Crystals that contain germanium: formation energy and volume per atom

The table below lists the formation energy and volume per atom of 9 crystals that contain germanium, as calculated with LDA in VASP.

| crystal | structure | formation energy (eV/atom) | volume per atom (Å³) |
|---|---|---|---|
| PdPt3Si3Ge | Pm | -0.657 | 14.949 |
| Hf3Cu4Ge2 | P-62m | -0.496 | 14.704 |
| CoIrSiGe | Pmn2_1 | -0.491 | 13.291 |
| Ni2PtRuGe4 | Pm | -0.397 | 13.911 |
| GeSnSeS3 | C2/m | -0.360 | 21.358 |
| SiGeSn2Se8 | Cmm2 | -0.064 | 24.196 |
| Cu2Ge | P4/nmm | 0.024 | 13.024 |
| GeB4 | R-3m | 0.302 | 9.340 |
| GePb2C | P-4m2 | 1.064 | 24.495 |

At the upper end of the range of formation energies stands GePb2C with 1.064 eV/atom, and at the lower end PdPt3Si3Ge with -0.657 eV/atom. The volume per atom and the formation energy show no evident connection across these crystals. With volumes per atom of 24.196 Å³ and 24.495 Å³, SiGeSn2Se8 and GePb2C are almost alike in this respect, whereas their formation energies, -0.064 eV/atom and 1.064 eV/atom, are clearly apart.